Table of net spin moment per atom and density of states near the Fermi level for films that contain tungsten

Below are 9 films that contain tungsten. The net spin moment per atom and density of states near the Fermi level in the table come from r2SCAN calculations run in the unnamed code. These runs start from structures that had already been relaxed with PBEsol.

| crystal | crystal structure | film | net moment per atom (μB) | DOS within 0.2 eV of the Fermi level (states/eV per atom) |
|---|---|---|---|---|
| Nb2VWO8(010) | Cmm2 | 3.4 Å | 0.16 | 0.194 |
| TaWMo3C5(010) | – | 14 Å, Ta at the surface | 0.10 | 0.215 |
| VWO4(100) | Cmmm | 9.9 Å | 0.29 | 0.318 |
| Zr3TiW2C6(11-20) | – | 9 Å, Ti at the surface | 0.00 | 0.325 |
| CrW2MoN4(010) | Cm | 7.1 Å | 0.23 | 0.403 |
| MnCo2WP2(100) | Pmn2_1 | 7.1 Å | 0.71 | 0.691 |
| Mn2Ni5W3(110) | – | 9 Å, Mn at the surface | 0.84 | 0.695 |
| MnW(010) | Cmm2 | 8.5 Å | 0.99 | 0.842 |
| CoW(11-20) | WC type | 6.7 Å | 0.80 | 0.843 |

Of all entries, CoW(11-20) has the highest density of states near the Fermi level (0.843 states/eV per atom), while the density of states near the Fermi level of Nb2VWO8(010) is lowest (0.194 states/eV per atom). There is a tendency for the net spin moment per atom to be larger where the density of states near the Fermi level is higher.

Zr3TiW2C6(11-20) has a higher density of states near the Fermi level than Nb2VWO8(010) (0.325 states/eV per atom vs. 0.194 states/eV per atom), yet the net spin moment per atom of Zr3TiW2C6(11-20) is smaller: 0.00 μB vs. 0.16 μB. For the 3 crystals that contain manganese, the mean density of states near the Fermi level comes to 0.743 states/eV per atom, compared with 0.383 states/eV per atom for all other entries.